The table below lists the mean nearest-neighbour distance, density of states near the Fermi level and work function of 7 films with (100) faces that contain carbon, all calculated with PBE in the unnamed plane-wave code.

| crystal | crystal structure | film | mean nearest-neighbour distance (Å) | DOS within 0.2 eV of the Fermi level (states/eV per atom) | work function (eV) |
|---|---|---|---|---|---|
| Fe7Os2C3(100) | – | 8 Å, Os at the surface | 1.968 | 0.959 | 5.185 |
| Fe3C(100) | – | 8 Å, Fe at the surface | 1.959 | 0.909 | 4.130 |
| Ti3MnB2C2(100) | – | 9 Å, Mn at the surface | 1.972 | 0.700 | 4.333 |
| ZrHfCN(100) | Pmn2_1 | 4.8 Å | 2.106 | 0.586 | 3.418 |
| Ta6SiC5(100) | – | 10 Å, Ta at the surface | 2.171 | 0.375 | 3.915 |
| Hf5C2N3(100) | R-3m | 11.2 Å | 2.183 | 0.316 | 4.739 |
| ZrZnAgC2(100) | I-4m2 | 8.1 Å | 2.099 | 0.297 | 4.145 |

Of all the crystals in the table, Hf5C2N3(100) has the largest mean nearest-neighbour distance, at 2.183 Å, and Fe3C(100) has the smallest, at 1.959 Å. On the whole, the mean nearest-neighbour distance and the density of states near the Fermi level move in opposite directions: where the mean nearest-neighbour distance is larger, the density of states near the Fermi level is usually lower. Compare Ta6SiC5(100) and ZrZnAgC2(100): the mean nearest-neighbour distance is larger for Ta6SiC5(100) (2.171 Å, against 2.099 Å), while the density of states near the Fermi level is higher (0.375 states/eV per atom, against 0.297 states/eV per atom). Although ZrHfCN(100) and ZrZnAgC2(100) share almost the same mean nearest-neighbour distance, 2.106 Å and 2.099 Å, the density of states near the Fermi level of ZrHfCN(100) is 0.586 states/eV per atom and that of ZrZnAgC2(100) is 0.297 states/eV per atom.